**Computed band gap, volume per atom, lattice parameter c and formation energy of selected crystals of space group Cmc2_1 that contain phosphorus**

The table lists the band gap, volume per atom, lattice parameter c and formation energy of 8 crystals of space group Cmc2_1 that contain phosphorus, calculated with PBEsol in Quantum ESPRESSO 7.5.

| crystal | band gap (eV) | volume per atom (Å³) | c (Å) | formation energy (eV/atom) |
|---|---|---|---|---|
| BaSrCdP2 | 0.9 | 27.6 | 7.42 | -0.95 |
| BaSrHgP2 | 0.4 | 27.5 | 7.40 | -0.90 |
| BaSrZnP2 | 0.5 | 25.9 | 7.39 | -0.96 |
| BaSrCuP2 | 0.0 | 26.0 | 7.38 | -0.79 |
| Al3Sb2P | 1.2 | 25.8 | 6.85 | -0.25 |
| Al3P2N | 1.8 | 16.3 | 5.81 | -0.79 |
| Si2P2O | 1.2 | 18.0 | 5.80 | -0.81 |
| MoP2 | 0.0 | 14.3 | 4.95 | -0.64 |

A larger volume per atom is mostly accompanied by a larger lattice parameter c. Compared with BaSrZnP2, BaSrCuP2 has a larger volume per atom (26.0 Å³ against 25.9 Å³), while its lattice parameter c is smaller (7.38 Å against 7.39 Å). For BaSrZnP2 7.39 Å, BaSrCdP2 7.42 Å, BaSrHgP2 7.40 Å, where a single element is replaced by its heavier homologue, the lattice parameter c changes direction along the series.